## Crystals that contain boron: Poisson's ratio, bulk modulus, Young's modulus and longitudinal speed of sound

For 12 crystals that contain boron, we calculated the Poisson's ratio, bulk modulus, Young's modulus and longitudinal speed of sound with r2SCAN+rVV10, using VASP. The results are collected in the table that follows.

```
crystal    structure  Poisson's ratio  bulk modulus (GPa)  Young's modulus (GPa)  longitudinal speed of sound (km/s)
BPO4             I-4           0.1261                66.6                 149.32                                 7.4
BAsO4            I-4           0.1962                59.4                 108.31                                 5.7
YB6            Pm-3m           0.2931               181.2                 224.93                                 8.9
VB2           P6/mmm           0.1643               299.7                 603.67                                11.2
BP       zinc blende           0.1201               172.6                 393.36                                11.7
Sc3PbB         Pm-3m           0.1667                85.2                 170.29                                 5.6
TaB2          P6/mmm           0.2346               319.1                 508.16                                 6.9
NbB2          P6/mmm           0.2222               299.1                 498.63                                 9.2
LaB6           Pm-3m           0.1952               182.1                 332.93                                 8.8
BN       zinc blende           0.1180               394.1                 903.22                                16.3
MoB2          P6/mmm           0.2744               316.9                 428.89                                 8.5
LaRh3B         Pm-3m           0.3326               183.8                 184.64                                 5.3
```

No crystal here exceeds BN in longitudinal speed of sound, which reaches 16.3 km/s, and none falls below LaRh3B, at 5.3 km/s. As a rule of thumb, the Young's modulus follows the longitudinal speed of sound here. A crystal whose longitudinal speed of sound is higher mostly has a Young's modulus that is higher. The tendency does not hold everywhere. Compared with TaB2, YB6 has a higher longitudinal speed of sound (8.9 km/s against 6.9 km/s) but a lower Young's modulus (224.93 GPa against 508.16 GPa).